Listed below are 10 crystals of the CdI2 type, each with its maximum atomic spin moment, density, lattice parameter c and mean nearest-neighbour distance, all calculated with r2SCAN+rVV10 as implemented in VASP.

| crystal | max. spin moment of an atom (μB) | density (g/cm³) | c (Å) | mean nearest-neighbour distance (Å) |
|---|---|---|---|---|
| ReTe2 | 1.577 | 9.481 | 6.2265 | 2.7129 |
| VTe2 | 1.604 | 6.522 | 6.5315 | 2.7160 |
| CrSe2 | 2.861 | 5.734 | 5.6580 | 2.4865 |
| FeI2 | 3.506 | 5.511 | 6.7294 | 2.8157 |
| CuBr2 | 0.464 | 5.314 | 5.9890 | 2.5622 |
| MnI2 | 4.482 | 5.064 | 6.8650 | 2.9047 |
| CoBr2 | 2.586 | 4.971 | 6.0978 | 2.5791 |
| FeBr2 | 3.575 | 4.875 | 6.1917 | 2.6039 |
| CoCl2 | 2.624 | 3.544 | 5.6724 | 2.4258 |
| FeCl2 | 3.607 | 3.433 | 5.7870 | 2.4496 |

Of the crystals listed, MnI2 has the largest mean nearest-neighbour distance, at 2.9047 Å, and CoCl2 the smallest mean nearest-neighbour distance, at 2.4258 Å. The table shows a broad tendency for the mean nearest-neighbour distance to follow the lattice parameter c: where the lattice parameter c is larger, the mean nearest-neighbour distance is usually larger too. One departure concerns CoCl2 and CrSe2. With a lattice parameter c of 5.6724 Å, CoCl2 exceeds CrSe2 (5.6580 Å), while its mean nearest-neighbour distance, at 2.4258 Å, is smaller than that of CrSe2, at 2.4865 Å. The series FeCl2 2.4496 Å, FeBr2 2.6039 Å, FeI2 2.8157 Å, in which one element descends its group, shows a mean nearest-neighbour distance that increases throughout.